Here are the density, Debye temperature and Poisson's ratio I calculated for 21 crystals of four elements, using MACE-MPA-0 as implemented in MACE 0.3.16.

```json
[
  {"crystal": "YSc2AlN4", "structure": "R-3m", "density (g/cm³)": 4.7, "elastic Debye temperature (K)": 738, "Poisson's ratio": 0.24},
  {"crystal": "BaCaLi2H6", "structure": "Fm-3m", "density (g/cm³)": 2.9, "elastic Debye temperature (K)": 601, "Poisson's ratio": 0.14},
  {"crystal": "Sc2TiSiO7", "structure": "Cm", "density (g/cm³)": 3.3, "elastic Debye temperature (K)": 599, "Poisson's ratio": 0.31},
  {"crystal": "ScAlIn2N4", "structure": "P2/m", "density (g/cm³)": 6.4, "elastic Debye temperature (K)": 596, "Poisson's ratio": 0.26},
  {"crystal": "La2NiSiO6", "structure": "P4/mmm", "density (g/cm³)": 6.7, "elastic Debye temperature (K)": 589, "Poisson's ratio": 0.26},
  {"crystal": "Sr2TaAlO6", "structure": "P4/mmm", "density (g/cm³)": 6.4, "elastic Debye temperature (K)": 565, "Poisson's ratio": 0.24},
  {"crystal": "Li2ZrMoO6", "structure": "R3", "density (g/cm³)": 4.4, "elastic Debye temperature (K)": 532, "Poisson's ratio": 0.26},
  {"crystal": "HfNbGe2O8", "structure": "I-4m2", "density (g/cm³)": 6.4, "elastic Debye temperature (K)": 513, "Poisson's ratio": 0.33},
  {"crystal": "Sc2InCuO4", "structure": "P-6m2", "density (g/cm³)": 5.0, "elastic Debye temperature (K)": 453, "Poisson's ratio": 0.32},
  {"crystal": "BeCoNiGe", "structure": "F-43m", "density (g/cm³)": 7.9, "elastic Debye temperature (K)": 441, "Poisson's ratio": 0.35},
  {"crystal": "Co7PtSiGe7", "structure": "Cm", "density (g/cm³)": 8.8, "elastic Debye temperature (K)": 394, "Poisson's ratio": 0.30},
  {"crystal": "Ca2LaIrO6", "structure": "R-3", "density (g/cm³)": 5.9, "elastic Debye temperature (K)": 386, "Poisson's ratio": 0.33},
  {"crystal": "Ni5PtSi4Ge2", "structure": "Pm", "density (g/cm³)": 8.2, "elastic Debye temperature (K)": 382, "Poisson's ratio": 0.34},
  {"crystal": "MgZnBi4O12", "structure": "Pm", "density (g/cm³)": 7.3, "elastic Debye temperature (K)": 344, "Poisson's ratio": 0.26},
  {"crystal": "Ba2NbBiO6", "structure": "Fm-3m", "density (g/cm³)": 6.7, "elastic Debye temperature (K)": 335, "Poisson's ratio": 0.35},
  {"crystal": "AlGaIn6P8", "structure": "Pm", "density (g/cm³)": 4.3, "elastic Debye temperature (K)": 306, "Poisson's ratio": 0.31},
  {"crystal": "Ga4In4As5P3", "structure": "P3m1", "density (g/cm³)": 4.9, "elastic Debye temperature (K)": 265, "Poisson's ratio": 0.30},
  {"crystal": "Mg2AgBiO4", "structure": "Pmc2_1", "density (g/cm³)": 6.3, "elastic Debye temperature (K)": 262, "Poisson's ratio": 0.38},
  {"crystal": "ZrNbPb2O6", "structure": "I4mm", "density (g/cm³)": 7.8, "elastic Debye temperature (K)": 259, "Poisson's ratio": 0.38},
  {"crystal": "Ni6Cu2AuSn3", "structure": "Immm", "density (g/cm³)": 10.3, "elastic Debye temperature (K)": 248, "Poisson's ratio": 0.40},
  {"crystal": "CdHg3Te3S", "structure": "Pmm2", "density (g/cm³)": 6.8, "elastic Debye temperature (K)": 145, "Poisson's ratio": 0.34}
]
```

The Poisson's ratio and the Debye temperature broadly run against each other here, so that a higher Poisson's ratio usually comes with a lower Debye temperature. BeCoNiGe and Ga4In4As5P3 go against the trend. With a Poisson's ratio of 0.35, BeCoNiGe lies above Ga4In4As5P3 at 0.30, while its Debye temperature is higher, at 441 K against 265 K. The 4 crystals that contain scandium have a mean Debye temperature of 596 K, while the others average 386 K.